The table below lists the density of states near the Fermi level and distance to the site's neighbours of 15 point defects in crystals that contain tin. I calculated all values with PBEsol in the unnamed plane-wave code.

<table>
<tr><th>crystal</th><th>crystal structure</th><th>defect</th><th>DOS within 0.4 eV of the Fermi level (states/eV per atom)</th><th>mean distance to neighbours (Å)</th></tr>
<tr><td>Ge7SnC4</td><td>Cm</td><td>8.33% Ga</td><td>0.127</td><td>2.3400</td></tr>
<tr><td>Si3GeSn2C4</td><td>R3m</td><td>P-doped, cell of 30 atoms</td><td>0.156</td><td>2.3736</td></tr>
<tr><td>Ge7Sn</td><td>R3m</td><td>Ga-doped, cell of 32 atoms</td><td>0.103</td><td>2.4461</td></tr>
<tr><td>Si3Ge2Sn2C3</td><td>R3m</td><td>12.5% In</td><td>0.122</td><td>2.4714</td></tr>
<tr><td>Si5Sn</td><td>P-3m1</td><td>Al-doped, cell of 36 atoms</td><td>0.115</td><td>2.5280</td></tr>
<tr><td>CuSn</td><td>NiAs type</td><td>Al-doped, cell of 32 atoms</td><td>0.291</td><td>2.6052</td></tr>
<tr><td>GeSn</td><td>Imm2</td><td>20% As</td><td>0.290</td><td>2.6881</td></tr>
<tr><td>Fe3Sn</td><td>P6_3/mmc</td><td>Bi-doped, cell of 24 atoms</td><td>0.756</td><td>2.7537</td></tr>
<tr><td>AuSn</td><td>NiAs type</td><td>Pd-doped, cell of 32 atoms</td><td>0.339</td><td>2.7734</td></tr>
<tr><td>Cu3Ag3Sn2</td><td>Pm</td><td>16.7% Ni</td><td>0.282</td><td>2.7777</td></tr>
<tr><td>Ni4CuAuSn2</td><td>R-3m</td><td>Fe-doped, cell of 32 atoms</td><td>0.575</td><td>2.8037</td></tr>
<tr><td>Au5Sn</td><td>R32</td><td>12.5% Rh</td><td>0.345</td><td>2.8653</td></tr>
<tr><td>CuAg5Sn2</td><td>Pm</td><td>In-doped, cell of 32 atoms</td><td>0.262</td><td>2.9061</td></tr>
<tr><td>GeSn2Te4</td><td>P-1</td><td>Bi-doped, cell of 35 atoms</td><td>0.377</td><td>3.1137</td></tr>
<tr><td>La5Sn3</td><td>P6_3/mcm</td><td>8.33% Ga</td><td>1.165</td><td>3.4649</td></tr>
</table>

I find the largest distance to the site's neighbours for La5Sn3 with 8.33% Ga, 3.4649 Å, and the smallest for Ge7SnC4 with 8.33% Ga, 2.3400 Å. On the whole, the density of states near the Fermi level is higher where the distance to the site's neighbours is larger, though not in every case. In-doped CuAg5Sn2 and Bi-doped Fe3Sn go against this: with 2.9061 Å against 2.7537 Å, In-doped CuAg5Sn2 has the larger distance to the site's neighbours, while its density of states near the Fermi level (0.262 states/eV per atom) is lower than that of Bi-doped Fe3Sn (0.756 states/eV per atom). I find almost the same distance to the site's neighbours for Bi-doped Fe3Sn and Cu3Ag3Sn2 with 16.7% Ni, 2.7537 Å against 2.7777 Å, while the density of states near the Fermi level differs clearly: 0.756 states/eV per atom against 0.282 states/eV per atom.